# The minimum direct gap and effective electron mass of crystals that contain zinc

The table below gives the minimum direct gap and effective electron mass of 7 crystals that contain zinc, calculated with PBEsol in VASP 6.6.1. The structures used here had already been relaxed with another method, PBE. The mean atomic mass in the table is not a calculated result. It follows directly from the chemical formula.

```
crystal      structure  mean atomic mass (u)  minimum direct gap (eV)  electron mass (mₑ)
MgZn5Sn2Te8       P3m1                100.59                    0.965                 0.6
Ti2ZnGeO6           R3                 32.97                    1.938                 1.7
Zn6Te2SeS3        P31m                 68.55                    0.562                 0.1
Zn2GeSnN4           Pc                 47.27                    0.737                 0.1
MgZnW2O8            P2                 48.78                    2.959                 1.6
Zn2SiGeN4           Pc                 35.94                    2.413                 0.2
MgZnSe2            R3m                 61.91                    1.429                 0.1
```

You will see that minimum direct gap and effective electron mass tend to rise together: where the minimum direct gap is larger, the effective electron mass is mostly larger as well. MgZnW2O8 and Ti2ZnGeO6 run against this: MgZnW2O8 has the larger minimum direct gap (2.959 eV against 1.938 eV), yet its effective electron mass is smaller (1.6 mₑ against 1.7 mₑ). The largest minimum direct gap in the table belongs to MgZnW2O8, at 2.959 eV, and the smallest to Zn6Te2SeS3, at 0.562 eV.